Here we compare volume per atom and density for 6 crystals of space group P4mm. The values come from calculations with r2SCAN, run in VASP 6.6.1. The calculations do not give the mean atomic mass. It follows directly from the formula.

```
crystal	volume per atom (Å³)	density (g/cm³)	mean atomic mass (u)
GdO	13.4	10.71	87
GdN	13.8	10.34	86
SnSe	27.3	6.02	99
VPbF3	19.4	5.41	63
Al3Cu	14.7	4.08	36
SrCaCl3	32.1	2.42	47
```

Volume per atom and density tend to move in opposite directions. Where the volume per atom is larger, the density is mostly lower. One exception is SnSe compared with Al3Cu. The volume per atom of SnSe is larger (27.3 Å³ against 14.7 Å³). Its density, 6.02 g/cm³, is still higher than the 4.08 g/cm³ of Al3Cu. Of the two, SnSe has the larger volume per atom. Still, it is the denser one. Its atoms are heavier on average: 99 u against 36 u for Al3Cu. Density is mean atomic mass over volume per atom, so this explains it.